I calculated the minimum direct gap, effective electron mass and mean nearest-neighbour distance of 9 crystals that contain boron with PBE, using GPAW, and collect the results in the table below.

| crystal | minimum direct gap (eV) | electron mass (mₑ) | mean nearest-neighbour distance (Å) |
|---|---|---|---|
| KBH4 (F-43m) | 6.40 | 0.570 | 1.492 |
| BAsO4 (I-4) | 4.76 | 0.719 | 1.522 |
| InBN2 (P-4m2) | 0.72 | 0.147 | 1.790 |
| CuBS2 (I-42d) | 1.74 | 0.450 | 2.039 |
| AlBP2 (Pm) | 0.66 | 0.380 | 2.085 |
| AlBP2 (R3m) | 1.43 | 0.339 | 2.091 |
| AlB2As3 (Imm2) | 0.82 | 0.352 | 2.156 |
| Al2BAsP2 (I-4m2) | 0.83 | 0.339 | 2.249 |
| Al3GaB2As6 (Cm) | 0.35 | 0.219 | 2.259 |

- I observe a general tendency for the mean nearest-neighbour distance to be smaller in crystals whose minimum direct gap is larger, with some exceptions.
- I find a departure from this tendency in AlBP2 (R3m) and InBN2. The minimum direct gap is 1.43 eV for AlBP2 (R3m) and 0.72 eV for InBN2, so it is larger for AlBP2 (R3m), yet the mean nearest-neighbour distance of AlBP2 (R3m), 2.091 Å, is larger than the 1.790 Å of InBN2.
- I also find the opposite behaviour for Al2BAsP2 and AlBP2 (Pm), where the larger minimum direct gap belongs to Al2BAsP2 (0.83 eV, compared with 0.66 eV for AlBP2 (Pm)) but the mean nearest-neighbour distance of Al2BAsP2, 2.249 Å, is larger than the 2.085 Å obtained for AlBP2 (Pm).
- Of the crystals in the table, Al3GaB2As6 has the largest mean nearest-neighbour distance, 2.259 Å, and KBH4 has the smallest, 1.492 Å.